Calculated minimum direct gap and effective hole mass of crystals of space group R3m

Below are the minimum direct gap and effective hole mass of 10 crystals of space group R3m. They were calculated with PBE. The program was CP2K 2026.2. The structures used here were not relaxed with the same method. Their relaxation had been done with PBEsol. The formula of each crystal gives its mean atomic mass. No calculation is involved in that value.

\begin{tabular}{lrrr}
\hline
crystal & minimum direct gap (eV) & hole mass (mₑ) & mean atomic mass (u) \\
\hline
Zn4Cd3Se3S4 & 0.77 & 0.40 & 69 \\
BaSrHf2O6 & 3.70 & 1.17 & 68 \\
Ga4In3P7 & 0.78 & 0.21 & 60 \\
Al4GaSbAs4 & 0.72 & 0.21 & 60 \\
Ga5AsP4 & 1.33 & 0.20 & 55 \\
ScInN2 & 1.39 & 0.93 & 47 \\
Y2ScGaN4 & 1.36 & 0.61 & 44 \\
Si7Ge3 & 0.99 & 0.16 & 41 \\
Y2Sc2GaN5 & 1.11 & 0.60 & 41 \\
ScGaN2 & 2.32 & 0.83 & 36 \\
\hline
\end{tabular}

Crystals with a larger minimum direct gap mostly have a larger effective hole mass as well. Compare Ga5AsP4 with Zn4Cd3Se3S4. The minimum direct gap is larger for Ga5AsP4 (1.33 eV against 0.77 eV). The effective hole mass is smaller for Ga5AsP4 (0.20 mₑ against 0.40 mₑ). This runs against the tendency.